Calculated volume per atom and longitudinal speed of sound of crystals of three elements

The table below lists the volume per atom and longitudinal speed of sound of 13 crystals of three elements, calculated with HSE06 in the unnamed plane-wave code. It should be kept in mind that the mean atomic mass follows from the formula and is therefore not an outcome of the calculations.

| crystal | mean atomic mass (u) | volume per atom (Å³) | longitudinal speed of sound (km/s) |
|---|---|---|---|
| TiTaW2 (Heusler) | 149.12 | 16.31 | 4.515 |
| InAuSn (half-Heusler) | 143.50 | 24.47 | 3.101 |
| WSiGe (I4mm) | 94.85 | 14.14 | 6.524 |
| Nb6CoRh (Pm-3) | 89.91 | 16.41 | 6.200 |
| KInSe2 (R-3m) | 77.97 | 27.39 | 3.789 |
| Ta2VC3 (P-3m1) | 74.81 | 10.28 | 7.364 |
| TiAlAg2 (P4/mmm) | 72.65 | 16.81 | 4.736 |
| CaHgO2 (R-3m) | 68.17 | 17.47 | 3.923 |
| GdGaO3 (R3c) | 54.99 | 11.28 | 5.615 |
| Zr3VC4 (Cmmm) | 46.58 | 11.80 | 8.810 |
| TaVB4 (Pmma) | 45.86 | 8.41 | 8.411 |
| TeSeO6 (R-3) | 37.82 | 10.34 | 7.324 |
| Ca2Ti2O5 (P4/mmm) | 28.43 | 12.05 | 8.024 |

The longitudinal speed of sound ranges from 3.101 km/s for InAuSn to 8.810 km/s for Zr3VC4. Crystals with a higher longitudinal speed of sound tend to have a smaller volume per atom, although the relation is not strict. The tendency does not hold for Zr3VC4 and Ta2VC3. The longitudinal speed of sound is 8.810 km/s for Zr3VC4 and 7.364 km/s for Ta2VC3, but the volume per atom of Zr3VC4, 11.80 Å³, is larger than the 10.28 Å³ of Ta2VC3. A mean longitudinal speed of sound of 8.195 km/s is found for the 3 crystals that contain vanadium, compared with 5.375 km/s for the rest of the table.